**Table of gap between filled and empty levels and defect formation energy for a set of oxygen vacancies**

For 18 oxygen vacancies, the gap between filled and empty levels and defect formation energy have been calculated with PBEsol, using GPAW. The results are collected in the table below.

\begin{tabular}{lrrrr}
\hline
crystal & crystal structure & defect & gap between filled and empty levels (eV) & defect formation energy (eV) \\
\hline
MgSO4 & Cmcm & O vacancy (3-fold site), cell of 35 atoms & 4.820 & 3.563 \\
Si3GeO8 & C2 & O vacancy (site 1 of 4), cell of 23 atoms & 4.411 & 4.950 \\
Ca2GeO4 & P2\_1/c & O vacancy (site 4 of 4), cell of 27 atoms & 2.966 & 3.540 \\
HfSnO4 & Cmmm & O vacancy (next to 2 Hf and 1 Sn), −0.75\% biaxial strain in the (001) plane, cell of 23 atoms & 2.181 & 4.831 \\
Ti3GeO8 & Pm & O vacancy (site 4 of 8), cell of 23 atoms & 2.106 & 3.944 \\
ZnCdW2O8 & P2 & O vacancy (site 4 of 4), cell of 23 atoms & 1.654 & 4.591 \\
HfTi2GeO8 & C222 & O vacancy (next to 1 Ge, 1 Hf and 1 Ti), cell of 35 atoms & 1.444 & 4.427 \\
Ge3SnO8 & Cmmm & O vacancy (site 2 of 3), cell of 23 atoms & 1.364 & 4.182 \\
ZrO2 & C2/m & O vacancy (site 2 of 4), cell of 35 atoms & 1.041 & 6.488 \\
MgSc2O4 & spinel & O vacancy, cell of 27 atoms & 0.900 & 6.686 \\
MgZnCdO3 & P3m1 & O vacancy (next to 3 Cd and 3 Zn), cell of 23 atoms & 0.898 & 3.345 \\
MgZn4CdO6 & Pmm2 & O vacancy (next to 1 Mg and 3 Zn), cell of 23 atoms & 0.754 & 4.292 \\
Ta2O5 & Cmmm & O vacancy (site 2 of 3), −1\% biaxial strain in the (001) plane, cell of 27 atoms & 0.662 & 1.799 \\
TiO2 & I4\_1/amd & O vacancy, +2.4\% biaxial strain in the (001) plane, cell of 23 atoms & 0.494 & 1.672 \\
MgZnO2 & P3m1 & O vacancy (next to 4 Mg), cell of 31 atoms & 0.420 & 6.035 \\
ScAl2InO6 & P-3m1 & O vacancy (site 1 of 3), cell of 29 atoms & 0.365 & 6.585 \\
Ba2HfO4 & I4/mmm & O vacancy (next to 1 Hf), cell of 34 atoms & 0.244 & 6.285 \\
MnNiO3 & R-3 & O vacancy, cell of 39 atoms & 0.000 & 3.511 \\
\hline
\end{tabular}

Among all entries, the defect formation energy is highest for the O vacancy in MgSc2O4, with 6.686 eV, and lowest for the O vacancy in TiO2, with 1.672 eV. Within this set of crystals, the gap between filled and empty levels gives no reliable indication of the defect formation energy.

All defects considered are neutral. Their energies are given for atoms exchanged with the pure elements.